### Mean nearest-neighbour distance and density of states near the Fermi level in a set of films that contain lithium

Here we have calculated the mean nearest-neighbour distance and density of states near the Fermi level for 6 films that contain lithium, using PBEsol as the method and GPAW as the program, and collected the results in a table.

| crystal | crystal structure | film | mean nearest-neighbour distance (Å) | DOS within 0.2 eV of the Fermi level (states/eV per atom) |
|---|---|---|---|---|
| Li3Y2(11-20) | – | 8 Å, Y at the surface | 3.0388 | 1.5 |
| LiSc(110) | P4/mmm | 12.5 Å | 2.9376 | 1.4 |
| Li5Sn2(0001) | R-3m | 13.2 Å | 2.8020 | 0.5 |
| Li2GaRh(110) | F-43m | 8.4 Å | 2.5055 | 0.4 |
| Li3Al2(10-11) | R-3m | 11.1 Å | 2.7257 | 0.3 |
| LiSn2As2(11-20) | R-3m | 4.0 Å | 2.6441 | 0.3 |

Reading down the column, we find that the mean nearest-neighbour distance is largest for Li3Y2(11-20), at 3.0388 Å, and smallest for Li2GaRh(110), at 2.5055 Å. As a rule of thumb for this table, a larger mean nearest-neighbour distance mostly comes with a higher density of states near the Fermi level, even if not every pair of crystals follows it. An exception can be found in Li3Al2(10-11) and Li2GaRh(110). With 2.7257 Å, Li3Al2(10-11) has a larger mean nearest-neighbour distance than Li2GaRh(110) with 2.5055 Å, yet its density of states near the Fermi level (0.3 states/eV per atom) is lower than the density of states near the Fermi level of Li2GaRh(110) (0.4 states/eV per atom).